**Table of volume per atom and density for elemental crystals**

The values below are calculated, not measured. They give the volume per atom and density of 11 elemental crystals, from PBE runs in VASP 6.6.1.

| crystal | volume per atom (Å³) | density (g/cm³) |
|---|---|---|
| As (I4_132) | 42.95 | 2.90 |
| La (Immm) | 37.22 | 6.20 |
| Dy (hcp) | 33.43 | 8.07 |
| Bi (Immm) | 31.90 | 10.88 |
| As (P4_322) | 28.57 | 4.36 |
| Sc (Pm-3m) | 26.21 | 2.85 |
| Ge (P6_422) | 21.78 | 5.54 |
| As (P4/mmm) | 20.66 | 6.02 |
| Ti (I4_1md) | 17.62 | 4.51 |
| Os (hcp) | 14.27 | 22.14 |
| C (I4/mcm) | 6.40 | 3.12 |

Of all crystals here, As (I4_132) has the largest volume per atom. Its value is 42.95 Å³. The smallest volume per atom belongs to C, with 6.40 Å³. Knowing the volume per atom of a crystal here does not tell us much about its density. Mean atomic mass over volume per atom gives the density. The mass is in u and the volume in Å³. A factor of 1.6605 then gives g/cm³.